## Computed band gap and volume per atom in crystals that contain lead

Here you find 11 crystals that contain lead with their band gap and volume per atom, all calculated with r2SCAN+rVV10 using the unnamed plane-wave code.

| crystal | structure | band gap (eV) | volume per atom (Å³) |
|---|---|---|---|
| PbGeO3 | Cmcm | 1.7 | 12.070 |
| CaZr2PbO6 | P4/mmm | 3.4 | 14.029 |
| Sr2NbPbO6 | P4/mmm | 0.0 | 14.599 |
| Zr2Pb2N3F3 | Pmmm | 0.0 | 14.908 |
| TaPb2BiO6 | P4/mmm | 0.0 | 15.064 |
| ZnPbO2 | P4mm | 1.7 | 16.097 |
| K2Ge2Pb2O7 | P-3 | 3.4 | 17.210 |
| ZrPbN2 | P3m1 | 1.2 | 19.893 |
| SnPb5Se2S4 | Cmmm | 0.0 | 26.767 |
| Pb2SeS | R-3m | 0.6 | 27.550 |
| SnPb3Se4 | C2/m | 0.2 | 31.044 |

The volume per atom ranges from 12.070 Å³ for PbGeO3 up to 31.044 Å³ for SnPb3Se4. Among these crystals, knowing the volume per atom tells me little about the band gap. If I take only the 3 crystals that contain selenium, the mean volume per atom is 28.454 Å³. Without them it is 15.484 Å³.